Calculations with PW91 in GPAW gave minimum direct gaps for 9 crystals that contain oxygen, as tabulated below. All structures had been relaxed with r2SCAN before these calculations. The mean atomic mass needs no calculation. It is fixed by the formula.

```json
[
  {"crystal": "KLiNb2O6 (R3m)", "mean atomic mass (u)": 32.8, "minimum direct gap (eV)": 2.2},
  {"crystal": "ScTaPb2O6 (P4/mmm)", "mean atomic mass (u)": 73.6, "minimum direct gap (eV)": 2.1},
  {"crystal": "ZrTeH2O6 (R-3)", "mean atomic mass (u)": 31.7, "minimum direct gap (eV)": 3.1},
  {"crystal": "SiO2 (P4_12_12)", "mean atomic mass (u)": 20.0, "minimum direct gap (eV)": 5.8},
  {"crystal": "TaNbO5 (Cm)", "mean atomic mass (u)": 50.6, "minimum direct gap (eV)": 2.9},
  {"crystal": "ScInO3 (R32)", "mean atomic mass (u)": 41.6, "minimum direct gap (eV)": 3.2},
  {"crystal": "ZrTi2Pb3O9 (Cmmm)", "mean atomic mass (u)": 63.5, "minimum direct gap (eV)": 2.1},
  {"crystal": "Ti2SnPb3O9 (Cmmm)", "mean atomic mass (u)": 65.3, "minimum direct gap (eV)": 2.4},
  {"crystal": "Ta2O5 (Cmmm)", "mean atomic mass (u)": 63.1, "minimum direct gap (eV)": 2.8}
]
```

Mean minimum direct gap is 2.2 eV for the 3 crystals that contain lead and 3.3 eV for the rest. The table shows a tendency for minimum direct gap to be smaller where mean atomic mass is higher. TaNbO5 and KLiNb2O6 do not fit this pattern. Mean atomic mass is higher for TaNbO5 (50.6 u against 32.8 u), while its minimum direct gap is larger (2.9 eV against 2.2 eV).